For 9 films that contain phosphorus, the table gives the electron affinity and band gap as obtained from PBEsol calculations carried out with SIESTA 5.4.2. Before these calculations, the structures were relaxed with a different method, PBE.

```
crystal            crystal structure    film  electron affinity (eV)  band gap (eV)
Al2GaIn2P5(010)                   Cm   6.0 Å                     4.8           0.58
Al3B2As3P2(11-20)                R3m   7.5 Å                     4.4           0.81
HgSnPN(11-20)                   P3m1   7.9 Å                     4.3           0.71
MgSnP2(110)                    I-42d   8.4 Å                     4.2           1.07
GaP(110)                 zinc blende  11.7 Å                     4.1           1.12
Al3InSb2P2(010)                   Cm   8.4 Å                     4.0           1.08
Ga4As3P(11-20)                   R3m   8.0 Å                     3.9           1.13
MgSiP2(010)                   Pna2_1  12.1 Å                     3.8           1.65
GaInP2(11-20)                   P3m1   4.0 Å                     3.7           1.90
```

Of the crystals listed, Al2GaIn2P5(010) has the largest electron affinity, 4.8 eV, and GaInP2(11-20) the smallest, 3.7 eV. On the whole, the band gap is smaller where the electron affinity is larger. The trend does not hold for Al3B2As3P2(11-20) and HgSnPN(11-20). With 4.4 eV, Al3B2As3P2(11-20) has the larger electron affinity (against 4.3 eV for HgSnPN(11-20)), but its band gap is larger: 0.81 eV against 0.71 eV. The 3 crystals that contain aluminium have a mean electron affinity of 4.4 eV, compared with 4.0 eV for the rest.